Below are 10 crystals of space group P-3m1. For each one, the table shows the elastic constant C11, elastic constant C12 and Debye temperature that come out of our PET-MAD-S 1.6 calculations in UPET.

```
crystal,C11 (GPa),C12 (GPa),elastic Debye temperature (K)
Ti6CN5,456,139.6,852.36
NaLiTa2O4,379,85.4,513.74
Zr6CN5,391,110.4,636.10
Ge2PbSe3,96,27.7,250.92
Hf6CN5,404,119.0,467.44
Sr3SeS2,92,25.8,311.45
GeSn2Te2Se,78,19.9,220.96
CaCd2As2,102,34.7,263.38
TaAl5,176,107.0,303.78
Ge3Se2S,103,26.4,311.78
```

- Of all these crystals, GeSn2Te2Se shows the lowest Debye temperature at 220.96 K, while Ti6CN5 reaches 852.36 K, the highest Debye temperature here.
- Elastic constant C11 and Debye temperature tend to move together here: a higher elastic constant C11 usually comes with a higher Debye temperature.
- Take CaCd2As2 and Sr3SeS2. The elastic constant C11 of CaCd2As2 is higher, 102 GPa against 92 GPa, but its Debye temperature, 263.38 K, is lower than that of Sr3SeS2, 311.45 K.
- Among these crystals, 3 contain carbon. Their Debye temperature averages 651.97 K, compared with 310.86 K for the others.
- Ti6CN5 852.36 K, Zr6CN5 636.10 K, Hf6CN5 467.44 K: we swap one element for the next one down its group, and the Debye temperature goes down at every step.